**Crystals that contain mercury and their calculated bulk modulus and volume per atom**

This table contains the bulk modulus and volume per atom of 8 crystals that contain mercury. All values were obtained from calculations with LDA in GPAW.

| crystal | bulk modulus (GPa) | volume per atom (Å³) |
|---|---|---|
| MgZnCdHgTe4 (I-4) | 46.82 | 31.013 |
| Hg4Te3S (P-43m) | 51.32 | 30.930 |
| CdHgTeS (P3m1) | 53.80 | 28.452 |
| Hg4Se3S (P-43m) | 59.94 | 27.124 |
| Au2HgSiTe4 (I-42m) | 60.67 | 29.328 |
| Hg4TeS3 (P-43m) | 60.75 | 26.684 |
| Hg4SeS3 (P3m1) | 63.52 | 25.505 |
| ZnHgSeS (P3m1) | 65.20 | 22.870 |

- Crystals with a higher bulk modulus tend to have a smaller volume per atom, although the relation is not strict.
- Au2HgSiTe4 departs from this tendency: its bulk modulus is higher than that of CdHgTeS (60.67 GPa against 53.80 GPa), yet its volume per atom is larger (29.328 Å³ against 28.452 Å³).
- Among these crystals, the volume per atom is largest for MgZnCdHgTe4 (31.013 Å³) and smallest for ZnHgSeS (22.870 Å³).
- Separating the 3 crystals that contain selenium from the remainder gives mean values of the volume per atom of 25.166 Å³ and 29.281 Å³, respectively.

With LDA, the volumes usually come out slightly too small, and the densities correspondingly slightly too high.